## Comparison of single layers by electron affinity and minimum direct gap

For 8 single layers, the electron affinity and minimum direct gap given below were calculated with r2SCAN+rVV10 in VASP. All structures were first relaxed with PBE+D3(BJ) and then used for these calculations.

```
crystal    electron affinity (eV)  minimum direct gap (eV)
ZnCl2                         2.9                     5.29
As                            3.7                     2.48
Sb2S2IBr                      3.8                     2.10
SnSe2                         5.3                     1.40
GeSn3Se8                      5.5                     0.74
ZrHfSe4                       5.1                     0.72
TiSnSe4                       5.4                     0.54
HfTiSe2S2                     5.5                     0.22
```

Ordered by minimum direct gap, the crystals fall roughly into the reverse order of electron affinity. GeSn3Se8 is an exception: its minimum direct gap is larger than that of TiSnSe4 (0.74 eV against 0.54 eV), yet its electron affinity is larger (5.5 eV against 5.4 eV). Among these crystals, the minimum direct gap is largest for ZnCl2 (5.29 eV) and smallest for HfTiSe2S2 (0.22 eV).